## Calculated effective electron mass, volume per atom and formation energy for crystals of space group R3m

For 9 crystals of space group R3m the calculated effective electron mass, volume per atom and formation energy are given below. The calculations used r2SCAN and were run in VASP 6.6.1.

```
crystal      electron mass (mₑ)  volume per atom (Å³)  formation energy (eV/atom)
BaSr2Nb2O8                 0.45                 16.39                       -3.18
Y2Sc2InN5                  0.39                 12.97                       -1.64
KTaS3                      0.47                 23.44                       -1.20
Mg3Zn4HgS8                 0.20                 21.42                       -1.11
Al3In2P5                   0.35                 22.46                       -0.57
Ga6InN7                    0.15                 12.01                       -0.55
ZnCd2Hg2Te5                0.04                 34.00                       -0.40
Al3B2P5                    0.38                 16.95                       -0.36
Si6SnC7                    0.39                 11.10                       -0.11
```

ZnCd2Hg2Te5 has the largest volume per atom here, at 34.00 Å³, and Si6SnC7 the smallest, at 11.10 Å³. Knowing the effective electron mass of a crystal here says little about its volume per atom.